## Minimum direct gaps of crystals that contain sodium

This table lists the minimum direct gaps of 8 crystals that contain sodium. The values were calculated with r2SCAN in Quantum ESPRESSO 7.5. The calculations did not produce the mean atomic mass. It was worked out from the formula.

| crystal | mean atomic mass (u) | minimum direct gap (eV) |
|---|---|---|
| NaI (rock salt) | 74.95 | 4.445 |
| Na2IBr (P4/mmm) | 63.20 | 4.563 |
| NaBr (rock salt) | 51.45 | 4.914 |
| NaNbO3 (cubic perovskite) | 32.78 | 2.898 |
| NaCl (rock salt) | 29.22 | 5.964 |
| Na3YF6 (P2_1/c) | 27.19 | 7.622 |
| Na3ScF6 (P2_1/c) | 22.79 | 8.050 |
| NaF (rock salt) | 20.99 | 7.377 |

The table spans values of the minimum direct gap from 2.898 eV to 8.050 eV. The top value is found for Na3ScF6. The bottom value is found for NaNbO3. When the minimum direct gap is larger, the mean atomic mass is usually lower.

The trend does not hold for Na2IBr and NaNbO3. Na2IBr has a minimum direct gap of 4.563 eV, while NaNbO3 has 2.898 eV. However, Na2IBr has a mean atomic mass of 63.20 u, which is higher than the 32.78 u of NaNbO3. A mean minimum direct gap of 7.683 eV is found for the 3 crystals that contain fluorine. The remaining crystals give a mean of 4.557 eV. The crystals NaF 7.377 eV, NaCl 5.964 eV, NaBr 4.914 eV, NaI 4.445 eV differ in only one element. This element moves down the group, and the minimum direct gap decreases each time.